I run PBE0 calculations in VASP for 8 crystals of space group Cm, and the table shows the resulting band gaps. The structures come from an earlier relaxation with r2SCAN, not with the method used here. The column with the mean atomic mass needs no calculation beyond the formula.

| crystal | band gap (eV) | mean atomic mass (u) |
|---|---|---|
| HfTi3O8 | 4.464 | 37.5 |
| GaAl3N4 | 5.639 | 25.8 |
| AlGa6In5Sb9As3 | 1.145 | 97.5 |
| MgVAsO6 | 4.619 | 27.4 |
| AlGaIn4Sb6 | 1.096 | 107.2 |
| MnCdSe2 | 2.813 | 81.3 |
| HfTiO4 | 5.466 | 48.4 |
| GaIn3P4 | 2.152 | 67.3 |

Of all the crystals here, GaAl3N4 comes out with the largest band gap (5.639 eV), while AlGaIn4Sb6 has the smallest (1.096 eV). As a rule, though not a strict one, a crystal with a larger band gap has a lower mean atomic mass. MnCdSe2 and GaIn3P4 go against this: MnCdSe2 has the larger band gap (2.813 eV against 2.152 eV), yet its mean atomic mass is higher, 81.3 u against 67.3 u. The crystals that contain indium (3 of them) have a mean band gap of 1.464 eV, the others one of 4.600 eV.